## On the mean nearest-neighbour distance and formation energy of crystals of space group Cm

The following table lists 10 crystals of space group Cm together with their mean nearest-neighbour distance and formation energy, values that were obtained from PBE calculations carried out in VASP.

| crystal | mean nearest-neighbour distance (Å) | formation energy (eV/atom) |
|---|---|---|
| Zn5CdO6 | 2.0147 | -1.35 |
| MgMnSeO | 2.2606 | -1.20 |
| ZnCdPb3Se5 | 2.7755 | -0.50 |
| ScGa3In2N6 | 2.0259 | -0.42 |
| Y2In3BAs6 | 2.5117 | -0.32 |
| TiTa2Co8Ir | 2.5445 | -0.29 |
| Al3GaB2As5P | 2.2416 | -0.16 |
| Hg3SeS2 | 2.6175 | -0.14 |
| ZnIn4SnN6 | 2.1091 | 0.09 |
| In3B3As2P4 | 2.1438 | 0.14 |

The largest mean nearest-neighbour distance in the table is found for ZnCdPb3Se5, namely 2.7755 Å, and the smallest for Zn5CdO6, namely 2.0147 Å. No clear relation between the mean nearest-neighbour distance and the formation energy emerges from these results. Although the mean nearest-neighbour distance of MgMnSeO (2.2606 Å) is almost identical to that of Al3GaB2As5P (2.2416 Å), the two differ markedly in formation energy, with -1.20 eV/atom against -0.16 eV/atom.